Distance to the site's neighbours and change in volume per atom of point defects in crystals that contain copper

This table collects calculated distance to the site's neighbours and change in volume per atom for 9 point defects in crystals that contain copper, obtained with LDA in Quantum ESPRESSO 7.5.

| crystal | crystal structure | defect | mean distance to neighbours (Å) | change in volume (%) |
|---|---|---|---|---|
| Al2Cu | I4/mcm | 25% Sb | 2.992 | 10.636 |
| Hf2Cu | I4/mmm | 25% Zr, −0.8% biaxial strain in the (001) plane | 2.977 | 0.570 |
| GaCuSe2 | I-42d | Pb-doped, cell of 32 atoms | 2.736 | 2.902 |
| Mg2Cu3Ag | R-3m | 16.7% Au | 2.578 | 4.406 |
| TiNiCu | I4mm | Pd-doped, cell of 27 atoms | 2.575 | 1.483 |
| AlCu3 | Fm-3m | Co-doped, cell of 32 atoms | 2.440 | -0.430 |
| BaSrCuBrO2 | R3m | Na-doped, cell of 24 atoms | 2.292 | -2.659 |
| CuO | P4_2/mmc | 25% N | 1.867 | -1.511 |
| Cu2O | Pn-3m | N-doped, cell of 24 atoms | 1.770 | -0.435 |

Al2Cu with 25% Sb has the largest change in volume per atom in the set, 10.636 %, while Na-doped BaSrCuBrO2 has the smallest change in volume per atom, -2.659 %. Most crystals with a larger change in volume per atom also show a larger distance to the site's neighbours. The tendency does not hold for Mg2Cu3Ag with 16.7% Au and Hf2Cu with 25% Zr. Although Mg2Cu3Ag with 16.7% Au has a larger change in volume per atom, 4.406 % against 0.570 %, its distance to the site's neighbours of 2.578 Å is smaller than the 2.977 Å of Hf2Cu with 25% Zr. Although Co-doped AlCu3 and N-doped Cu2O are close in change in volume per atom (-0.430 % against -0.435 %), their distances to the site's neighbours are 2.440 Å and 1.770 Å.